The table below gives calculated net spin moment per atom and volume per atom for 9 crystals that contain cadmium, obtained with PBE as implemented in VASP 6.6.1. Mean atomic masses are included for reference and are derived from the formulae, not from the calculations. Whether each of these crystals can be made is not shown by the calculations, and some of them exist only on paper.

```json
[
  {"crystal": "Cd3CoSe3S", "structure": "Amm2", "net moment per atom (μB)": 0.4, "volume per atom (Å³)": 26.61, "mean atomic mass (u)": 83},
  {"crystal": "V2Al3Cd10", "structure": "Pnnm", "net moment per atom (μB)": 0.3, "volume per atom (Å³)": 20.64, "mean atomic mass (u)": 87},
  {"crystal": "Cd10FeCu3", "structure": "P6_3/mmc", "net moment per atom (μB)": 0.2, "volume per atom (Å³)": 19.26, "mean atomic mass (u)": 98},
  {"crystal": "VCdAu4", "structure": "P2_1", "net moment per atom (μB)": 0.0, "volume per atom (Å³)": 18.34, "mean atomic mass (u)": 159},
  {"crystal": "Al7Cd3Co3", "structure": "P6_3/mmc", "net moment per atom (μB)": 0.1, "volume per atom (Å³)": 15.85, "mean atomic mass (u)": 54},
  {"crystal": "CdFeCo2", "structure": "Heusler", "net moment per atom (μB)": 1.3, "volume per atom (Å³)": 13.27, "mean atomic mass (u)": 72},
  {"crystal": "Mn4CdO8", "structure": "C2/m", "net moment per atom (μB)": 0.1, "volume per atom (Å³)": 12.54, "mean atomic mass (u)": 35},
  {"crystal": "V2CdGeO6", "structure": "R3", "net moment per atom (μB)": 0.2, "volume per atom (Å³)": 12.23, "mean atomic mass (u)": 38},
  {"crystal": "TiMnCd2O6", "structure": "P4/mmm", "net moment per atom (μB)": 0.3, "volume per atom (Å³)": 11.24, "mean atomic mass (u)": 42}
]
```

The volume per atom of a crystal here gives little indication of its net spin moment per atom. At 1.3 μB, the net spin moment per atom of CdFeCo2 is the largest in the table, whereas that of VCdAu4, at 0.0 μB, is the smallest. Of the crystals in the table, 3 contain cobalt. Their mean net spin moment per atom is 0.6 μB, whereas the others average 0.2 μB.